Calculated minimum direct gap and formation energy of crystals that contain magnesium

The table below lists the minimum direct gap and formation energy of 19 crystals that contain magnesium. All values were calculated with optB88-vdW in SIESTA. Whether a crystal in this list can be made is a separate question that such calculations do not answer, and some exist only on paper.

```
crystal	minimum direct gap (eV)	formation energy (eV/atom)
Mg2Cd2TeS3 (P3m1)	0.3	-1.08
La2MgP2Te (P-6m2)	1.5	-1.10
Mg6Se5S (R3)	2.8	-1.45
Mg3Se2S (I-4m2)	2.8	-1.49
Mg2ScCuS4 (I-42m)	2.3	-1.56
MgZn5O6 (R3)	1.3	-1.91
Mg2Cd3O5 (Imm2)	0.6	-1.91
MgZn2CdO4 (Pm)	0.9	-1.99
MgGeO3 (Cmcm)	2.2	-2.21
Mg2Zn3O5 (Imm2)	1.6	-2.22
MgCdO2 (Pmmn)	1.6	-2.26
MgGeO3 (R-3)	3.4	-2.33
MgCdHF3 (Cmcm)	4.7	-2.45
MgZnO2 (Pmmn)	2.9	-2.50
MgSiO3 (C2/c)	4.7	-3.09
MgO (rock salt)	4.5	-3.10
CaMgO2 (Pmmn)	4.3	-3.27
MgTiO3 (C2/c)	3.9	-3.31
K2MgF4 (I4/mmm)	6.8	-3.59
```

Looking down the table, you will see that a smaller minimum direct gap mostly comes with a higher formation energy, although not in every case. Compare Mg6Se5S with MgZn2CdO4. The formation energy is -1.45 eV/atom for Mg6Se5S and -1.99 eV/atom for MgZn2CdO4, so Mg6Se5S has the higher formation energy. Even so, its minimum direct gap is larger: 2.8 eV against 0.9 eV.